For 6 crystals of space group I4/mmm, the formation energy, Drude plasma energy and c-axis product of resistivity and mean free path given here were calculated with PBEsol, using VASP.

| crystal | formation energy (eV/atom) | Drude plasma energy (eV) | c-axis product of resistivity and mean free path (×10⁻¹⁶ Ω m²) |
|---|---|---|---|
| Ti2W3 | -0.0064 | 5.28 | 12.11 |
| Ag2PdH2 | 0.0568 | 5.10 | 33.09 |
| CaPd2As2 | -0.7603 | 4.96 | 10.31 |
| ScAu2 | -0.8500 | 4.58 | 16.66 |
| YFe2Si2 | -0.7618 | 3.91 | 8.07 |
| SrGe4 | -0.2372 | 6.43 | 30.84 |

As a rule, though with some exceptions, the crystals with the higher Drude plasma energies also have the higher formation energies. Not every pair follows the pattern. For SrGe4 and Ag2PdH2, the Drude plasma energies are 6.43 eV and 5.10 eV, so SrGe4 has the higher Drude plasma energy, yet the formation energies are -0.2372 eV/atom and 0.0568 eV/atom, and the formation energy of SrGe4 is the lower one. Among these crystals, Ag2PdH2 has the highest formation energy, at 0.0568 eV/atom, and ScAu2 the lowest, at -0.8500 eV/atom.